# Crystals that contain oxygen: shear modulus, Poisson's ratio and Debye temperature

The following table gathers the shear modulus, Poisson's ratio and Debye temperature of 9 crystals that contain oxygen. All values come from calculations with SevenNet-l3i5, carried out in SevenNet 0.13.0.

\begin{tabular}{lrrrr}
\hline
crystal & structure & shear modulus (GPa) & Poisson's ratio & elastic Debye temperature (K) \\
\hline
Ba3ZrHf2O9 & P4/mmm & 95 & 0.25 & 479.19 \\
TaAlO4 & Pnc2 & 84 & 0.32 & 518.71 \\
Mg4HfSnO8 & P2/m & 70 & 0.27 & 531.03 \\
Ba2SrZr3O9 & Amm2 & 61 & 0.31 & 442.34 \\
SrHfO2F2 & R3m & 49 & 0.32 & 372.89 \\
MgCdW2O8 & P2 & 48 & 0.33 & 376.82 \\
Sr4Sb2O & I4/mmm & 18 & 0.29 & 210.14 \\
La3TiO6 & P-62m & 17 & 0.41 & 237.68 \\
MgCd2Hg3O6 & Cm & 14 & 0.42 & 179.05 \\
\hline
\end{tabular}

In the table, Mg4HfSnO8 has the highest Debye temperature and MgCd2Hg3O6 the lowest, with values of 531.03 K and 179.05 K respectively. We can see a general tendency here: where the shear modulus is higher, the Debye temperature is mostly higher as well. Looking closely, Ba3ZrHf2O9 and Mg4HfSnO8 do not fit the pattern. The shear modulus is 95 GPa for Ba3ZrHf2O9 and 70 GPa for Mg4HfSnO8, while the Debye temperature is 479.19 K for Ba3ZrHf2O9 and 531.03 K for Mg4HfSnO8, so the Debye temperature of Ba3ZrHf2O9 is lower. The 3 crystals that contain hafnium have a mean Debye temperature of 461.04 K, while the remaining ones average 327.46 K.